Calculated values of the density, volume per atom and formation energy are reported for 17 crystals of space group R3m. All calculations were performed with VASP at the PBE level.

<table>
<tr><th>crystal</th><th>density (g/cm³)</th><th>volume per atom (Å³)</th><th>formation energy (eV/atom)</th></tr>
<tr><td>InBN2</td><td>5.9</td><td>10.8</td><td>0.1923</td></tr>
<tr><td>PbSb2P2I2</td><td>6.2</td><td>29.2</td><td>0.0945</td></tr>
<tr><td>VSiC2</td><td>3.9</td><td>11.1</td><td>0.0541</td></tr>
<tr><td>CdSnSb2</td><td>5.4</td><td>36.3</td><td>-0.0039</td></tr>
<tr><td>MgGeAsP</td><td>3.4</td><td>24.5</td><td>-0.1143</td></tr>
<tr><td>HfSi6C7</td><td>4.5</td><td>11.2</td><td>-0.1780</td></tr>
<tr><td>Ga6InSb4As3</td><td>5.2</td><td>28.2</td><td>-0.1821</td></tr>
<tr><td>V2CoNiSi8</td><td>4.4</td><td>14.1</td><td>-0.2603</td></tr>
<tr><td>HfGe2N4</td><td>7.8</td><td>11.5</td><td>-0.3657</td></tr>
<tr><td>AlGa6P7</td><td>3.8</td><td>20.8</td><td>-0.4512</td></tr>
<tr><td>Cd4HgS5</td><td>5.1</td><td>26.3</td><td>-0.5309</td></tr>
<tr><td>MgCdSe2</td><td>4.3</td><td>28.3</td><td>-0.9342</td></tr>
<tr><td>Sc2AlInN4</td><td>5.4</td><td>11.1</td><td>-1.0988</td></tr>
<tr><td>ZnSnO2</td><td>5.5</td><td>16.3</td><td>-1.1159</td></tr>
<tr><td>ZrTaNb2N4</td><td>9.6</td><td>11.1</td><td>-1.1622</td></tr>
<tr><td>MgCd7O8</td><td>5.9</td><td>16.5</td><td>-1.1852</td></tr>
<tr><td>Mg3Zn4O7</td><td>4.3</td><td>12.3</td><td>-1.9493</td></tr>
</table>

The densities are not ordered in any evident manner by the volumes per atom. Densities are calculated from the mean atomic mass and the volume per atom as their quotient. When u and Å³ are used, a factor of 1.6605 gives the value in g/cm³. Similar volumes per atom are obtained for HfSi6C7 and ZrTaNb2N4 (11.2 Å³ against 11.1 Å³), whereas their densities are clearly distinct (4.5 g/cm³ against 9.6 g/cm³). The densities range from 3.4 g/cm³ for MgGeAsP to 9.6 g/cm³ for ZrTaNb2N4.

Whether all of these crystals can be synthesised is not established by calculations of this kind, and some are known only in theory.